Calculated formation energy and volume per atom of crystals of space group Cm

Listed are 16 crystals of space group Cm with their formation energy and volume per atom, as calculated by SevenNet-0+D3(BJ) in SevenNet.

```
crystal      formation energy (eV/atom)  volume per atom (Å³)
LaY2Sc3O9                        -3.554                  12.9
LaYSc3BiO9                       -3.160                  13.2
ZrTi3O8                          -3.144                  12.4
Lu2AlGaO6                        -3.021                  12.0
ZrTi3SO7                         -2.828                  13.3
Nb2O5                            -2.489                  13.3
TaInBiSbO8                       -1.876                  13.5
MgSnO2                           -1.857                  17.0
TiSiN2O                          -1.774                  13.1
ZrTi3S7O                         -1.519                  19.5
GaAlN2                           -1.088                  10.9
Ga8Te3Se3S2                      -0.504                  25.9
PtSn2SeS5                        -0.490                  20.8
Ga3InAs4                         -0.263                  24.3
BiSb3Te5Se                       -0.193                  31.1
BiSb3Te6                         -0.173                  31.9
```

A larger volume per atom mostly goes with a higher formation energy. The tendency does not hold for ZrTi3SO7 compared with GaAlN2. With volume per atom values of 13.3 Å³ and 10.9 Å³, their formation energies are -2.828 eV/atom and -1.088 eV/atom, so the formation energy of ZrTi3SO7 is lower. A similar volume per atom does not imply a similar formation energy: LaY2Sc3O9 and TiSiN2O, with 12.9 Å³ and 13.1 Å³, have a formation energy of -3.554 eV/atom and -1.774 eV/atom, respectively. For BiSb3Te6, a volume per atom of 31.9 Å³ is obtained, the largest in the table. The smallest, 10.9 Å³, is obtained for GaAlN2.